I ran PBE calculations in VASP for 12 zinc-doped crystals. The table gives the resulting substitution energy and density of states near the Fermi level for each of them.

```
crystal     crystal structure                                                                 defect  substitution energy (eV)  DOS within 0.4 eV of the Fermi level (states/eV per atom)
LuCu5                   F-43m                                             Zn-doped, cell of 24 atoms                    -0.305                                                       0.48
Mn2HgSn                  Pmmm                                             Zn-doped, cell of 32 atoms                    -0.214                                                       0.68
PdPb2                  I4/mcm                                             Zn-doped, cell of 24 atoms                     0.523                                                       0.46
V3Co2NiSi3               P3m1                                             Zn-doped, cell of 36 atoms                     2.133                                                       0.57
BaAlGe                  P-6m2  Zn-doped, +2.25% biaxial strain in the (0001) plane, cell of 24 atoms                    -0.170                                                       0.54
MgCu2             cubic Laves                                             Zn-doped, cell of 24 atoms                    -0.221                                                       0.38
Al4RuMo                  Cmmm                                             Zn-doped, cell of 36 atoms                     0.926                                                       0.83
Al5CoAg2                P-3m1                                             Zn-doped, cell of 32 atoms                     0.104                                                       0.45
WSiGe                    I4mm                                             Zn-doped, cell of 27 atoms                     0.197                                                       0.25
PtIr3                    Cmmm                                             Zn-doped, cell of 32 atoms                    -0.606                                                       1.17
Ru                        fcc                                             Zn-doped, cell of 27 atoms                     0.015                                                       1.05
GaAs                NiAs type                                             Zn-doped, cell of 36 atoms                     0.248                                                       0.47
```

The highest substitution energy in the table belongs to Zn-doped V3Co2NiSi3 (2.133 eV), the lowest to Zn-doped PtIr3 (-0.606 eV). In this table, substitution energy and density of states near the Fermi level are not related in any clear way. The defects are neutral, and their energies are given for atoms exchanged with the pure elements.